**Band gap and mean nearest-neighbour distance across crystals that contain selenium**

We calculated the band gap and mean nearest-neighbour distance of 7 crystals that contain selenium with r2SCAN, using the unnamed code, and collected the results in the table below. No calculation was needed for the mean atomic mass. It is fixed by each formula.

| crystal | structure | band gap (eV) | mean atomic mass (u) | mean nearest-neighbour distance (Å) |
|---|---|---|---|---|
| CuSeCN | P6_3mc | 2.2 | 42.13 | 1.5082 |
| Cu4SeO | P-43m | 1.4 | 58.19 | 1.9028 |
| AlInSe2 | Pmmm | 0.0 | 74.94 | 2.6323 |
| Zr4HfSe10 | R-3m | 0.0 | 88.87 | 2.6780 |
| Ta2Se5 | C2/c | 0.2 | 108.11 | 2.4368 |
| Tl3AsSeS2 | Cm | 1.3 | 118.74 | 2.6091 |
| PbSe2 | Fd-3m | 0.0 | 121.71 | 2.8289 |

Where the band gap is larger, the mean nearest-neighbour distance is usually smaller. Tl3AsSeS2 and Ta2Se5 go against this. Tl3AsSeS2 has the larger band gap (1.3 eV against 0.2 eV), yet its mean nearest-neighbour distance is larger (2.6091 Å against 2.4368 Å).